Listed: density of states near the Fermi level and Fermi velocity of 6 crystals that contain oxygen, computed with LDA in CP2K. Relaxation of the structures was done earlier, with PBE+D3(BJ), a different method. Mean atomic masses are taken from the formulas, not from the calculations.

| crystal | DOS within 0.2 eV of the Fermi level (states/eV per atom) | mean Fermi velocity (×10⁵ m/s) | mean atomic mass (u) |
|---|---|---|---|
| CoSO (P3m1) | 1.0 | 1.9 | 35.66 |
| CoO2 (CdI2 type) | 0.8 | 1.5 | 30.31 |
| CuSnO2 (P4mm) | 0.4 | 3.5 | 53.56 |
| GaAgSeO (Pmm2) | 0.3 | 5.4 | 68.14 |
| InAgSeO (Pmm2) | 0.2 | 4.1 | 79.42 |
| ScAgSeO (Pmm2) | 0.2 | 6.9 | 61.95 |

A higher density of states near the Fermi level mostly goes with a lower Fermi velocity here. Against this trend, the Fermi velocity of CoSO (1.9 ×10⁵ m/s) is higher than that of CoO2 (1.5 ×10⁵ m/s), even though the density of states near the Fermi level of CoSO (1.0 states/eV per atom) is higher than that of CoO2 (0.8 states/eV per atom). The 3 crystals that contain selenium have a mean Fermi velocity of 5.5 ×10⁵ m/s, the others a mean of 2.3 ×10⁵ m/s.